**Computed distance to the site's neighbours and change in volume per atom of some point defects in crystals that contain oxygen**

The table below lists the distance to the site's neighbours and change in volume per atom of 12 point defects in crystals that contain oxygen, as calculated with PBEsol in VASP 6.6.1.

| crystal | crystal structure | defect | mean distance to neighbours (Å) | change in volume (%) |
|---|---|---|---|---|
| Al2Ga2SiO8 | Cm | 6.25% N | 1.864 | 1.1 |
| CdO | zinc blende | Ga-doped, cell of 32 atoms | 1.882 | -2.1 |
| ZrTiO4 | Cm | 25% V | 1.906 | -0.5 |
| ZrO2 | P4_2/nmc | 25% Ta | 1.984 | -0.9 |
| MgZn7O8 | P3m1 | 12.5% N | 1.996 | 0.1 |
| MgGeO3 | Cm | 16.7% Ga | 2.037 | 1.1 |
| WO3 | P-42_1m | 25% Bi | 2.057 | 5.4 |
| SrTiO3 | cubic perovskite | 14.3% In | 2.092 | 3.2 |
| Mg2ZnCoO4 | Pmm2 | In-doped, cell of 32 atoms | 2.162 | 3.2 |
| Ba3In2O6 | I4/mmm | 8.33% F | 2.333 | 0.8 |
| ReWO6 | P4/mmm | 16.7% Cl | 2.348 | 21.2 |
| SnO2 | rutile | 12.5% Ge | 2.540 | 19.0 |

On the whole, the change in volume per atom is larger where the distance to the site's neighbours is larger, though the tendency is not without exceptions. The tendency has exceptions. One is ZrO2 with 25% Ta, which has a larger distance to the site's neighbours than Al2Ga2SiO8 with 6.25% N (1.984 Å against 1.864 Å) but a change in volume per atom of -0.9 %, smaller than the 1.1 % of Al2Ga2SiO8 with 6.25% N. The comparison of Ba3In2O6 with 8.33% F with WO3 with 25% Bi provides a further case. For Ba3In2O6 with 8.33% F the distance to the site's neighbours is 2.333 Å, which is larger than the 2.057 Å found for WO3 with 25% Bi, and yet the change in volume per atom of Ba3In2O6 with 8.33% F, at 0.8 %, is smaller than that of WO3 with 25% Bi, at 5.4 %. With a distance to the site's neighbours of 2.333 Å, Ba3In2O6 with 8.33% F is very close to ReWO6 with 16.7% Cl, at 2.348 Å. The change in volume per atom is another matter: 0.8 % for Ba3In2O6 with 8.33% F, 21.2 % for ReWO6 with 16.7% Cl. Of all the crystals listed, ReWO6 with 16.7% Cl has the largest change in volume per atom (21.2 %) and Ga-doped CdO the smallest (-2.1 %).